### Point defects in crystals that contain sulfur compared by density of states near the Fermi level and change in volume per atom

The table below lists 11 point defects in crystals that contain sulfur with their density of states near the Fermi level and change in volume per atom, all of them calculated with rev-vdW-DF2 in VASP.

```
crystal	crystal structure	defect	DOS within 0.4 eV of the Fermi level (states/eV per atom)	change in volume (%)
TaWS4	P-6m2	6.25% Sb	0.520	1.9
Pt5Se7S3	P3m1	4.76% Br	0.302	1.1
TiMoSe2S2	P3m1	Sb-doped, cell of 24 atoms	0.349	1.0
W4Te5S3	Pm	25% Ta	0.366	0.8
PtSeS	P3m1	8.33% Sb	0.246	0.4
TaSnSeS3	Pm	Sb-doped, cell of 24 atoms	0.280	0.3
TaWTeS3	P3m1	8.33% Cl	0.310	0.2
TaCrS4	P-6m2	Mn-doped, cell of 24 atoms	0.509	0.2
TaMoSeS3	P3m1	Cl-doped, cell of 24 atoms	0.255	0.0
TaNbTe2SeS	P3m1	N-doped, cell of 36 atoms	0.737	-0.6
ZrVSe2S2	P-3m1	N-doped, cell of 24 atoms	0.437	-3.4
```

Knowing the change in volume per atom of a crystal here doesn't tell you much about its density of states near the Fermi level, since the two aren't related in any obvious way.